## Calculated defect formation energy, maximum atomic spin moment and gap between filled and empty levels of copper interstitials

The table below gives calculated values of the defect formation energy, maximum atomic spin moment and gap between filled and empty levels for 8 copper interstitials. All calculations used PBEsol as implemented in GPAW 26.7.0.

```
crystal,crystal structure,defect,defect formation energy (eV),max. spin moment of an atom (μB),gap between filled and empty levels (eV)
KCuO,I4/mmm,"Cu interstitial, cell of 37 atoms",2.073,0.131,0.359
CaBr2,P4_2/mnm,"Cu interstitial, cell of 25 atoms",3.176,0.183,0.085
AlH6ClO4,C2/c,"Cu interstitial, cell of 49 atoms",3.466,0.196,0.157
SiO2,C222_1,"Cu interstitial, cell of 37 atoms",3.777,0.233,0.428
CaF2,fluorite,"Cu interstitial, cell of 25 atoms",5.399,0.277,0.239
Zr2HfTiO8,I-4,"Cu interstitial, cell of 25 atoms",4.336,0.367,0.017
CsHF2,I4/mcm,"Cu interstitial, cell of 33 atoms",3.383,0.509,0.874
Mn2BiSbO6,R3,"Cu interstitial, cell of 31 atoms",2.271,3.899,0.000
```

Among the crystals listed, the largest gap between filled and empty levels is found for the Cu interstitial in CsHF2, at 0.874 eV, while the Cu interstitial in Mn2BiSbO6 has the smallest, at 0.000 eV. Within this set, the gap between filled and empty levels shows no evident dependence on the maximum atomic spin moment.

For the neutral defects studied, energies are given relative to the pure elements, with which atoms are exchanged.